**Crystals of space group R32: computed volume per atom and formation energy**

For 16 crystals of space group R32, volume per atom and formation energy were calculated with HSE06 in the unnamed code. The table sums up what came out. The mean atomic mass in the table is not a calculated result. It follows directly from the formula.

| crystal | mean atomic mass (u) | volume per atom (Å³) | formation energy (eV/atom) |
|---|---|---|---|
| Al2Ru3Mo3 | 80.63 | 14.2 | -0.25 |
| Nb3Al2Mo3 | 77.57 | 16.0 | -0.26 |
| VW2N3 | 76.77 | 9.5 | -0.53 |
| TaNb2N3 | 68.13 | 10.7 | -1.30 |
| InCu5 | 72.09 | 13.6 | -0.01 |
| Al5W | 53.12 | 15.2 | -0.17 |
| In5Au6Bi | 163.74 | 23.0 | -0.21 |
| InAu6Bi5 | 195.13 | 25.1 | -0.06 |
| Al2W3Mo3 | 111.67 | 15.1 | -0.15 |
| Ta2VN3 | 75.81 | 10.0 | -1.29 |
| VMo2N3 | 47.48 | 9.3 | -0.63 |
| Ag5Sn | 109.68 | 18.6 | -0.01 |
| InPd5 | 107.82 | 15.7 | -0.44 |
| TaW2N3 | 98.44 | 10.2 | -0.44 |
| LaYGa2O6 | 46.33 | 11.4 | -2.78 |
| LaLuGa2O6 | 54.93 | 11.3 | -2.74 |

Sorting by volume per atom mostly sorts by formation energy as well: crystals with a larger volume per atom generally show a higher formation energy. The trend breaks for Nb3Al2Mo3 and InCu5. With 16.0 Å³ against 13.6 Å³, the volume per atom of Nb3Al2Mo3 is larger, while its formation energy of -0.26 eV/atom is lower than the -0.01 eV/atom of InCu5.